Effective hole mass, Poisson's ratio and effective electron mass of crystals that contain germanium

The table holds 8 crystals that contain germanium with their effective hole mass, Poisson's ratio and effective electron mass, all calculated with rev-vdW-DF2 using CP2K.

```
crystal             hole mass (mₑ)  Poisson's ratio  electron mass (mₑ)
Ge4Se3S (Pm)                 0.537            0.242               0.268
GeSnS2 (R3m)                 0.361            0.281               0.213
Ge2Sn2TeSe3 (Pm)             0.253            0.251               0.280
ScGeBiTe4 (R3m)              0.226            0.241               0.507
Ge4SeS3 (R3m)                0.214            0.244               0.375
GeSb2Se4 (R3m)               0.156            0.239               0.152
Ge4Se3S (R3m)                0.135            0.239               0.254
SiGe (zinc blende)           0.133            0.196               0.269
```

As a rough rule, a larger effective hole mass comes with a higher Poisson's ratio in these crystals. One exception is Ge4Se3S (Pm): its effective hole mass is larger than that of Ge2Sn2TeSe3 (0.537 mₑ against 0.253 mₑ), yet its Poisson's ratio is lower (0.242 against 0.251). I get the lowest Poisson's ratio for SiGe (0.196) and the highest Poisson's ratio for GeSnS2 (0.281). The 4 crystals that contain sulfur have a mean Poisson's ratio of 0.252, the others one of 0.232.